This data set lists the distance to the site's neighbours, change in volume per atom and density of states near the Fermi level of 8 point defects in crystals that contain silicon, all calculated with rev-vdW-DF2 in CP2K.

```
crystal,crystal structure,defect,mean distance to neighbours (Å),change in volume (%),DOS within 0.4 eV of the Fermi level (states/eV per atom)
Si5Sn,P-3m1,10% P,2.359,-0.60,0.1
TiSiGe,Imm2,11.1% Al,2.802,0.06,0.6
LaInPtSi2,Pmm2,12.5% Ge,2.688,0.98,0.3
SiGe2Sn,P3m1,25% Bi,2.847,2.47,0.2
Si3C,P-4m2,"As-doped, +1.2% biaxial strain in the (001) plane, cell of 32 atoms",2.349,-0.09,0.1
YTiSi,P4/nmm,25% V,2.734,-1.89,1.0
Pd2SiGe,Pmn2_1,25% In,2.809,2.02,0.3
TiSi,Cmmm,25% Hf,2.815,5.85,0.6
```

The distance to the site's neighbours ranges from 2.349 Å for As-doped Si3C to 2.847 Å for SiGe2Sn with 25% Bi. Looking at the distance to the site's neighbours and the change in volume per atom side by side, the two tend to rise together. Not every pair follows the trend. YTiSi with 25% V, whose distance to the site's neighbours is larger than that of As-doped Si3C (2.734 Å versus 2.349 Å), has a change in volume per atom of -1.89 %, which is smaller than the -0.09 % found for As-doped Si3C. With a distance to the site's neighbours of 2.809 Å for Pd2SiGe with 25% In and 2.815 Å for TiSi with 25% Hf, the two are close in this respect. Their change in volume per atom, however, differs clearly, at 2.02 % against 5.85 %. The mean distance to the site's neighbours is 2.819 Å for the 3 crystals that contain germanium and 2.589 Å for all the others.